Formation energy, density and lattice parameter a for a set of crystals of space group Pm-3m

The table lists the formation energy, density and lattice parameter a of 6 crystals of space group Pm-3m, calculated with optPBE-vdW in VASP. Mean atomic masses are taken from the formulas, not from the calculations.

| crystal | mean atomic mass (u) | formation energy (eV/atom) | density (g/cm³) | a (Å) |
|---|---|---|---|---|
| Ca3PbF8 | 39.95 | -3.743 | 4.437 | 5.64 |
| ScZr3S4 | 55.86 | -1.627 | 5.122 | 5.25 |
| Y3ScS4 | 54.99 | -2.128 | 4.425 | 5.49 |
| NiIr3Si8 | 71.67 | -0.381 | 7.799 | 5.68 |
| Ni3IrSi8 | 49.41 | -0.297 | 5.802 | 5.54 |
| CaPb3F8 | 67.81 | -2.944 | 6.653 | 5.88 |

The lattice parameter a is largest for CaPb3F8 and smallest for ScZr3S4, at 5.88 Å and 5.25 Å. A higher density tends to go with a larger lattice parameter a. ScZr3S4 and Ca3PbF8 run against this: ScZr3S4 has the higher density (5.122 g/cm³ against 4.437 g/cm³), yet its lattice parameter a is smaller (5.25 Å against 5.64 Å).